Worked example: surface energy and mean nearest-neighbour distance of films with (11-20) faces

We start from a table of 9 films with (11-20) faces. For each one it gives the surface energy and mean nearest-neighbour distance, as calculated with MACE-MPA-0 in MACE.

| crystal | crystal structure | film | surface energy (J/m²) | mean nearest-neighbour distance (Å) |
|---|---|---|---|---|
| AlGaO3(11-20) | R3m | 9.2 Å | 1.248 | 1.857 |
| TiSiC2(11-20) | P6_3mc | 6.4 Å | 1.841 | 1.862 |
| HfTiN2(11-20) | P-6m2 | 8.9 Å | 1.971 | 2.097 |
| MoC(11-20) | WC type | 7.2 Å | 3.199 | 2.126 |
| Mg3ZnS4(11-20) | P-6m2 | 6.3 Å | 0.536 | 2.402 |
| CoPd(11-20) | WC type | 6.6 Å | 1.616 | 2.455 |
| Mg3P2(11-20) | P-3m1 | 10.3 Å | 0.795 | 2.559 |
| NaInS2(11-20) | R-3m | 5.7 Å | 0.542 | 2.595 |
| Cs4CdAsP(11-20) | R3m | 12.4 Å | 0.154 | 3.063 |

- Looking down the surface energy column, the largest value belongs to MoC(11-20) (3.199 J/m²) and the smallest to Cs4CdAsP(11-20) (0.154 J/m²).
- On the whole, the mean nearest-neighbour distance decreases as the surface energy increases.
- A case that runs against it is MoC(11-20), whose surface energy of 3.199 J/m² exceeds the 1.248 J/m² of AlGaO3(11-20), while its mean nearest-neighbour distance of 2.126 Å is larger than the value for AlGaO3(11-20), 1.857 Å.